A table of mean nearest-neighbour distance and surface energy for films with (11-20) faces

This table lists the mean nearest-neighbour distance and surface energy of 10 films with (11-20) faces. All values were calculated with PET-OMat-S in UPET 0.3.1.

| crystal | crystal structure | film | mean nearest-neighbour distance (Å) | surface energy (J/m²) |
|---|---|---|---|---|
| In2AsP(11-20) | R-3m | 9.8 Å | 2.7177 | 0.482 |
| Nb2C(11-20) | CdI2 type | 7.8 Å | 2.1320 | 2.867 |
| GaAlAs2(11-20) | R3m | 12.0 Å | 2.4669 | 0.632 |
| MoP(11-20) | WC type | 8.0 Å | 2.4152 | 2.296 |
| Cd5Se2S3(11-20) | R3m | 6.4 Å | 2.5490 | 0.331 |
| Ti4CN3(11-20) | R-3m | 7.5 Å | 2.0375 | 2.832 |
| ZnHgS2(11-20) | P3m1 | 4.0 Å | 2.3301 | 0.150 |
| HfNbN2(11-20) | P-6m2 | 4.6 Å | 2.0734 | 2.100 |
| WMoN2(11-20) | P6_3/mmc | 4.3 Å | 2.0749 | 2.316 |
| K4ZnP2(11-20) | R-3m | 8.4 Å | 2.7864 | 0.279 |

A rough rule holds in this set. A larger mean nearest-neighbour distance tends to come with a lower surface energy. Treat it as a tendency only. Here is a case that breaks the rule. In2AsP(11-20) has a mean nearest-neighbour distance of 2.7177 Å, ZnHgS2(11-20) one of 2.3301 Å. So the mean nearest-neighbour distance is larger for In2AsP(11-20). Its surface energy is 0.482 J/m², though, and that is higher than 0.150 J/m² for ZnHgS2(11-20).